# Calculated band gap and density for crystals of three elements

The following table covers 16 crystals of three elements and gives their band gap and density as calculated with revTPSS in VASP. The formula alone sets the mean atomic mass, so this column is not a calculated result.

<table>
<tr><th>crystal</th><th>band gap (eV)</th><th>mean atomic mass (u)</th><th>density (g/cm³)</th></tr>
<tr><td>PdPtGe (Pm)</td><td>0.0</td><td>124.71</td><td>13.820</td></tr>
<tr><td>PdPtSi (half-Heusler)</td><td>0.0</td><td>109.86</td><td>12.045</td></tr>
<tr><td>GaTlSe2 (I4/mcm)</td><td>0.5</td><td>108.01</td><td>6.939</td></tr>
<tr><td>HfTa2C3 (P-3m1)</td><td>0.0</td><td>96.07</td><td>13.970</td></tr>
<tr><td>Zr3Ta2Si3 (P6_3/mcm)</td><td>0.0</td><td>89.98</td><td>8.518</td></tr>
<tr><td>ZrTa5C6 (P-3m1)</td><td>0.0</td><td>89.00</td><td>13.062</td></tr>
<tr><td>AgBiO2 (R-3m)</td><td>0.9</td><td>87.21</td><td>7.879</td></tr>
<tr><td>Ga3InAs4 (P-43m)</td><td>0.2</td><td>77.96</td><td>5.344</td></tr>
<tr><td>LiSbSe2 (Pmmn)</td><td>0.3</td><td>71.66</td><td>5.222</td></tr>
<tr><td>TaNbAl6 (P4/mmm)</td><td>0.0</td><td>54.47</td><td>5.777</td></tr>
<tr><td>Al2CoRu (P4mm)</td><td>0.0</td><td>53.49</td><td>7.207</td></tr>
<tr><td>TiMoN2 (P-3m1)</td><td>0.0</td><td>42.96</td><td>7.269</td></tr>
<tr><td>GaB3P4 (P-43m)</td><td>0.3</td><td>28.26</td><td>3.445</td></tr>
<tr><td>Sc2AlN3 (P-3m1)</td><td>0.4</td><td>26.49</td><td>4.201</td></tr>
<tr><td>SiP2O7 (P6_3/m)</td><td>6.2</td><td>20.20</td><td>2.848</td></tr>
<tr><td>MgCN2 (R-3m)</td><td>3.9</td><td>16.08</td><td>2.433</td></tr>
</table>

HfTa2C3 has the highest density in the table, at 13.970 g/cm³, and MgCN2 the lowest, at 2.433 g/cm³. In general, where the density is higher, the mean atomic mass is higher too. The trend fails for TiMoN2 against Ga3InAs4: TiMoN2 leads in density (7.269 g/cm³ against 5.344 g/cm³), but its mean atomic mass is lower (42.96 u against 77.96 u). Although Ga3InAs4 has heavier atoms than TiMoN2, it has the lower density. The volume per atom explains this fully: 24.22 Å³ for Ga3InAs4 against 9.81 Å³ for TiMoN2. Density equals mean atomic mass over volume per atom, so the larger volume outweighs the heavier atoms. We see a further exception in ZrTa5C6 versus GaTlSe2. The density of ZrTa5C6 is higher (13.062 g/cm³ against 6.939 g/cm³ for GaTlSe2), and still the mean atomic mass of ZrTa5C6 is lower, at 89.00 u against 108.01 u. The crystal GaTlSe2 is less dense than ZrTa5C6 even though its atoms are heavier. They take up more room, 25.85 Å³ per atom against 11.31 Å³, and since density is mean atomic mass divided by volume per atom, the extra room accounts for the difference. Averaged over the 4 crystals that contain tantalum, the density is 10.332 g/cm³. The other crystals average 6.554 g/cm³.